Calculated band gaps of crystals that contain strontium

Calculated values of the band gaps follow for 14 crystals that contain strontium. The method is HSE06, and the program is the unnamed code. Before these calculations, the structures were relaxed with PBE. The mean atomic mass is not a calculated result. It follows from the formula.

| crystal | mean atomic mass (u) | band gap (eV) |
|---|---|---|
| Ba3SrO4 (Pm-3m) | 70.45 | 3.5 |
| SrCaTi2O6 (P4mm) | 31.94 | 3.3 |
| Sr2ZrVO6 (P4/mmm) | 41.34 | 0.0 |
| Sr2TiRuO6 (I4/m) | 42.02 | 0.0 |
| BaSr2Pb3O9 (P-3m1) | 71.88 | 0.0 |
| BaSrZr2O6 (Cmmm) | 50.34 | 4.6 |
| BaSrRu2O6 (I-42m) | 52.31 | 0.0 |
| BaSrHfPbO6 (Pmm2) | 70.66 | 2.8 |
| Sr2ZrRuO6 (I4/m) | 46.35 | 0.0 |
| NaSrLaTi4PbO12 (P-42m) | 42.01 | 2.9 |
| Sr4NbAlO8 (C2/m) | 42.74 | 3.8 |
| Sr2RuSnO6 (P4/mmm) | 49.10 | 0.0 |
| SrHf2PbO6 (P4mm) | 74.78 | 4.4 |
| Ba2Sr2RuMoO8 (Amm2) | 55.35 | 0.8 |

Sr2TiRuO6 and NaSrLaTi4PbO12 have nearly the same mean atomic mass (42.02 u and 42.01 u) but clearly different values of band gap (0.0 eV and 2.9 eV). Between the mean atomic mass and the band gap there is no clear relation in this data. The 5 crystals that contain ruthenium have a mean band gap of 0.2 eV. The others have a mean of 2.8 eV.